Computed values for crystals that contain hafnium: densities of states near the Fermi level

Calculated with r2SCAN+rVV10 in VASP, the densities of states near the Fermi level of 10 crystals that contain hafnium are set out below. The structures used had previously been relaxed with rev-vdW-DF2. The mean atomic mass is not a calculated result but follows from the formula.

| crystal | structure | DOS within 0.2 eV of the Fermi level (states/eV per atom) | mean atomic mass (u) |
|---|---|---|---|
| HfMoTe3S | P3m1 | 0.256 | 114.88 |
| HfPdSe4 | P2/m | 0.187 | 100.13 |
| HfSi4Ge2C3 | R3m | 0.283 | 47.21 |
| HfPtTe4 | P2/m | 0.271 | 147.33 |
| HfPdTe4 | P-3m1 | 0.266 | 132.55 |
| HfPtTe2S2 | Pm | 0.125 | 115.48 |
| HfWTe3S | P3m1 | 0.258 | 129.53 |
| HfNbSnSe6 | P3m1 | 0.283 | 95.99 |
| HfPtTe2Se2 | P2/m | 0.219 | 131.12 |
| HfTaTe4 | P2/m | 0.454 | 144.97 |

No clear pattern links the density of states near the Fermi level to the mean atomic mass in these data. The density of states near the Fermi level ranges from 0.125 states/eV per atom for HfPtTe2S2 to 0.454 states/eV per atom for HfTaTe4.

Calculations of this kind do not show whether all of these crystals can be made, and some of them exist only on paper.